Calculated maximum zone-centre phonon frequency without LO shift, Fermi velocity, lattice parameter a and minimum optical phonon frequency of crystals with the Heusler structure that contain tin

We consider 11 crystals with the Heusler structure that contain tin. For each of them, maximum zone-centre phonon frequency without LO shift, Fermi velocity, lattice parameter a and minimum optical phonon frequency were calculated with PBE, using VASP.

| crystal | max. phonon at Γ, no LO shift (cm⁻¹) | mean Fermi velocity (×10⁵ m/s) | a (Å) | min. optical phonon at Γ (cm⁻¹) |
|---|---|---|---|---|
| CoRu2Sn | 215.6 | 2.05 | 6.19 | 164.9 |
| Ni2ReSn | 184.8 | 2.44 | 6.10 | 117.7 |
| CuRh2Sn | 199.7 | 5.08 | 6.22 | 158.3 |
| In2NiSn | 111.0 | 5.80 | 7.07 | -67.9 |
| NiAg2Sn | 149.1 | 5.99 | 6.52 | 91.5 |
| InNi2Sn | 151.6 | 7.83 | 6.34 | 86.6 |
| Li2MgSn | 329.1 | 8.02 | 6.68 | 136.0 |
| Ag2PdSn | 141.9 | 8.97 | 6.65 | 91.7 |
| Li2CuSn | 363.5 | 10.30 | 6.31 | 73.9 |
| Ag2AuSn | 116.5 | 10.84 | 6.80 | 71.9 |
| CuHg2Sn | 80.1 | 11.30 | 7.10 | -53.1 |

For CuHg2Sn the lattice parameter a is 7.10 Å, the largest value in the table. For Ni2ReSn it is 6.10 Å, the smallest value. Next we compare the minimum optical phonon frequency with the lattice parameter a. Crystals with a higher minimum optical phonon frequency mostly have a smaller lattice parameter a. An exception to the trend: Li2MgSn has a higher minimum optical phonon frequency than Li2CuSn (136.0 cm⁻¹ against 73.9 cm⁻¹), but a larger lattice parameter a (6.68 Å against 6.31 Å). Look at the signs of the phonon frequencies in the table. A negative value marks an imaginary frequency. Such a frequency tells us that this form of the structure is not stable.